Electron affinity, band gap and ionisation energy of films with (010) faces

The table lists the electron affinity, band gap and ionisation energy of 10 films with (010) faces. All values were calculated with PBE in VASP 6.6.1. The geometries used here come from an earlier relaxation with PBEsol.

```
crystal         crystal structure             film  electron affinity (eV)  band gap (eV)  ionisation energy (eV)
LiAuTe4(010)                 P2/c            4.4 Å                   4.071           0.90                    4.97
CdPbO2(010)                P2_1/m            4.0 Å                   2.739           2.24                    4.98
AlIn2SbP2(010)               Imm2           10.6 Å                   4.211           0.39                    4.61
SiGe(010)                    Ama2  5.5 Å, H-capped                   3.287           1.95                    5.23
Sr2ZnWO6(010)              P2_1/c           11.2 Å                   3.805           2.21                    6.01
SbPO4(010)                 P2_1/m           18.2 Å                   3.115           3.64                    6.75
LiAg2Br3(010)                Cmmm            8.4 Å                   3.967           0.97                    4.93
Si2CN4(010)                P2_1/m            5.5 Å                   3.620           2.38                    6.00
RbHfAgTe3(010)             P2_1/m            8.3 Å                   3.428           1.18                    4.61
CaC2(010)                    C2/c            8.2 Å                   3.286           2.00                    5.28
```

Of all entries, SbPO4(010) shows the largest band gap (3.64 eV). The smallest band gap belongs to AlIn2SbP2(010) (0.39 eV). Sorting by band gap roughly sorts by ionisation energy in the same direction. The match is not exact. Compare CdPbO2(010) with CaC2(010). The band gap of CdPbO2(010) is larger, at 2.24 eV versus 2.00 eV. Its ionisation energy, at 4.98 eV versus 5.28 eV, is lower all the same. Likewise, RbHfAgTe3(010) has a larger band gap than LiAuTe4(010), at 1.18 eV compared with 0.90 eV. Its ionisation energy of 4.61 eV is nevertheless lower than the 4.97 eV of LiAuTe4(010).